The table lists the density and lattice parameter a of 6 crystals of space group P4_2/mnm that contain cobalt, calculated with PBE in GPAW 26.7.0. Mean atomic masses are taken from the formulae, not from the calculations.

| crystal | density (g/cm³) | mean atomic mass (u) | a (Å) |
|---|---|---|---|
| In3Co | 7.94 | 100.8 | 6.87 |
| Ga3Co | 6.97 | 67.0 | 6.27 |
| Zn3Co | 6.79 | 63.8 | 6.09 |
| CoGe3 | 6.62 | 69.2 | 6.60 |
| CoF2 | 4.46 | 32.3 | 4.74 |
| Al3Co | 3.77 | 35.0 | 6.27 |

The mean atomic mass and the lattice parameter a broadly move together: crystals with a higher mean atomic mass generally have a larger lattice parameter a. Compare Zn3Co with Al3Co: the mean atomic mass is 63.8 u against 35.0 u, so higher for Zn3Co, while the lattice parameter a of Zn3Co is smaller, 6.09 Å against 6.27 Å.